## Crystals that contain gallium compared by Debye temperature, formation energy, shear modulus and bulk modulus

Using MACE at the MACE-MPA-0 level, we computed the Debye temperature, formation energy, shear modulus and bulk modulus of 14 crystals that contain gallium. The table collects these results.

| crystal | elastic Debye temperature (K) | formation energy (eV/atom) | shear modulus (GPa) | bulk modulus (GPa) |
|---|---|---|---|---|
| GaIn3As4 (Pm-3m) | 244.0 | -0.0202 | 28 | 66 |
| Mn2GaCdNi4 (R-3m) | 310.9 | -0.1415 | 40 | 137 |
| Ga2InSb3 (R3) | 218.2 | -0.1434 | 23 | 46 |
| GaInN2 (P3m1) | 430.7 | -0.1868 | 62 | 117 |
| GaIn3P4 (Amm2) | 299.5 | -0.2604 | 31 | 69 |
| Zr6AlGaCo (P-6) | 324.6 | -0.3902 | 45 | 108 |
| Al2Ga4As5P (P3m1) | 330.6 | -0.4088 | 35 | 76 |
| Al2Ga4As3P3 (P1) | 365.5 | -0.4456 | 39 | 81 |
| YGa2 (P6/mmm) | 353.1 | -0.6763 | 53 | 74 |
| Sc5Ga2N7 (C2/m) | 721.7 | -1.3733 | 118 | 197 |
| YSc4GaN6 (P2/c) | 683.7 | -1.5407 | 110 | 175 |
| ScAlGaBiO6 (R3) | 475.0 | -2.4746 | 68 | 139 |
| Be2Al3GaO8 (Pm) | 665.3 | -2.8533 | 63 | 152 |
| La2ScGaO6 (Fm-3m) | 375.6 | -3.1478 | 43 | 175 |

The formation energy is highest for GaIn3As4, at -0.0202 eV/atom, and lowest for La2ScGaO6, at -3.1478 eV/atom. Compare the Debye temperature with the formation energy: where the first is higher, the second is usually lower. The tendency does not hold for Sc5Ga2N7 and La2ScGaO6. The Debye temperature of Sc5Ga2N7 is higher, 721.7 K against 375.6 K, but its formation energy, -1.3733 eV/atom, is higher than that of La2ScGaO6, -3.1478 eV/atom. Compare also GaInN2 with Al2Ga4As5P. With 430.7 K against 330.6 K, GaInN2 has the higher Debye temperature, while its formation energy is higher: -0.1868 eV/atom for GaInN2 and -0.4088 eV/atom for Al2Ga4As5P. Averaged over the 3 crystals that contain oxygen, the formation energy is -2.8252 eV/atom. For the remaining crystals the average is -0.5079 eV/atom. These results do not establish that each crystal can be made. Some of the structures here exist only on paper.